Using CP2K, the band gap and effective hole mass of the 6 crystals that contain oxygen collected in this table were computed with PBE. All crystal structures were relaxed beforehand with rev-vdW-DF2. The mean atomic mass is not a calculated result but follows directly from the chemical formula.

```
crystal	structure	mean atomic mass (u)	band gap (eV)	hole mass (mₑ)
NbBO4	Cmmm	28	0.836	0.5
MgSnO2	P4/nmm	44	1.814	1.0
WMo3O8	P-6m2	50	0.516	0.6
GeSnO2	Pmn2_1	56	1.352	0.6
HgWSO6	P-42_1m	57	1.647	3.2
TlAgTeO3	Iba2	81	2.028	4.2
```

At the upper end of the range of effective hole mass lies TlAgTeO3 with 4.2 mₑ, and at the lower end NbBO4 with 0.5 mₑ. Moving to entries with a larger band gap, one usually finds that the effective hole mass is larger as well. An exception is NbBO4: its band gap (0.836 eV) is larger than that of WMo3O8 (0.516 eV), yet its effective hole mass, 0.5 mₑ, is smaller than that of WMo3O8 (0.6 mₑ).